Calculated density of states near the Fermi level and work function for films that contain bismuth

Each row is one of 11 films that contain bismuth, and the columns give the density of states near the Fermi level and work function. The numbers are calculated, using r2SCAN as implemented in the unnamed plane-wave code. These calculations use structures that were relaxed with a different method, PBEsol.

```json
[
  {"crystal": "In5Bi2P3(100)", "crystal structure": "I-4m2", "film": "6.6 Å", "DOS within 0.2 eV of the Fermi level (states/eV per atom)": 0.13, "work function (eV)": 4.514},
  {"crystal": "PtBi2(001)", "crystal structure": "Pa-3", "film": "6.7 Å", "DOS within 0.2 eV of the Fermi level (states/eV per atom)": 0.28, "work function (eV)": 4.282},
  {"crystal": "NiBiP(100)", "crystal structure": "Pca2_1", "film": "12.0 Å", "DOS within 0.2 eV of the Fermi level (states/eV per atom)": 0.36, "work function (eV)": 4.237},
  {"crystal": "Ni4BiAs3(100)", "crystal structure": "Imm2", "film": "9.2 Å", "DOS within 0.2 eV of the Fermi level (states/eV per atom)": 0.43, "work function (eV)": 4.753},
  {"crystal": "Ni3Sn2Bi2(110)", "crystal structure": "C2/m", "film": "11.6 Å", "DOS within 0.2 eV of the Fermi level (states/eV per atom)": 0.44, "work function (eV)": 4.380},
  {"crystal": "Nb10Bi6As9P5(010)", "crystal structure": "–", "film": "8 Å, Bi at the surface", "DOS within 0.2 eV of the Fermi level (states/eV per atom)": 0.46, "work function (eV)": 4.254},
  {"crystal": "PtBi(11-20)", "crystal structure": "NiAs type", "film": "8.7 Å", "DOS within 0.2 eV of the Fermi level (states/eV per atom)": 0.48, "work function (eV)": 4.317},
  {"crystal": "CaMnBi2(100)", "crystal structure": "P4/nmm", "film": "4.5 Å", "DOS within 0.2 eV of the Fermi level (states/eV per atom)": 0.50, "work function (eV)": 3.780},
  {"crystal": "SnBi(001)", "crystal structure": "Cmce", "film": "9.7 Å", "DOS within 0.2 eV of the Fermi level (states/eV per atom)": 0.51, "work function (eV)": 4.070},
  {"crystal": "LaBi2(110)", "crystal structure": "Cmce", "film": "9.2 Å", "DOS within 0.2 eV of the Fermi level (states/eV per atom)": 0.79, "work function (eV)": 3.489},
  {"crystal": "Ti3Nb3Bi2(10-10)", "crystal structure": "R32", "film": "8.7 Å", "DOS within 0.2 eV of the Fermi level (states/eV per atom)": 0.96, "work function (eV)": 3.706}
]
```

In general, a higher density of states near the Fermi level comes with a smaller work function in this table, with some exceptions. Not every pair fits. For PtBi(11-20) the density of states near the Fermi level is 0.48 states/eV per atom and for NiBiP(100) it is 0.36 states/eV per atom, so PtBi(11-20) is ahead there. Its work function, however, is larger: 4.317 eV for PtBi(11-20), 4.237 eV for NiBiP(100). Ni4BiAs3(100) and PtBi2(001) break the pattern too. Ni4BiAs3(100) has the higher density of states near the Fermi level of the two (0.43 states/eV per atom against 0.28 states/eV per atom), but its work function of 4.753 eV is larger than the 4.282 eV of PtBi2(001). The work function spans from 3.489 eV for LaBi2(110) up to 4.753 eV for Ni4BiAs3(100).